For 7 point defects in crystals that contain nitrogen, the defect formation energy, outward shift of the neighbours and maximum shift of a host atom given here were calculated with PET-OMat-S, using UPET.

```
crystal  crystal structure                                                                  defect  defect formation energy (eV)  mean outward shift of neighbours (Å)  max. shift of a host atom (Å)
HfTiN2                Pmmn                     N vacancy (next to 2 Hf and 4 Ti), cell of 31 atoms                         3.255                                 0.078                            0.1
AlGaAsN               P3m1                              Ga vacancy (4-fold site), cell of 31 atoms                         0.352                                 0.379                            0.4
TiVCN               P4/mmm                                       N-on-C antisite, cell of 32 atoms                        -1.392                                 0.061                            0.1
B2PN                  P3m1                               B vacancy (4-fold site), cell of 35 atoms                         1.208                                 0.144                            0.2
Fe8CN                Fm-3m                                       C-on-N antisite, cell of 40 atoms                         0.859                                 0.002                            0.0
TaNbN2               P-3m1  Ta vacancy, +1.2% biaxial strain in the (0001) plane, cell of 31 atoms                         0.923                                 0.051                            0.1
Si2N2O              Cmc2_1                                            Si vacancy, cell of 29 atoms                        12.726                                 0.126                            0.3
```

The outward shift of the neighbours ranges from 0.002 Å for the C-on-N antisite in Fe8CN to 0.379 Å for the Ga vacancy in AlGaAsN. Crystals with a larger maximum shift of a host atom tend, on the whole, to have a larger outward shift of the neighbours as well. One departure from this pattern concerns the Si vacancy in Si2N2O and the B vacancy in B2PN. The maximum shift of a host atom of the Si vacancy in Si2N2O is larger (0.3 Å against 0.2 Å), while its outward shift of the neighbours is smaller (0.126 Å against 0.144 Å). All defects considered here are neutral. Their energies are given for exchange of atoms with the pure elements.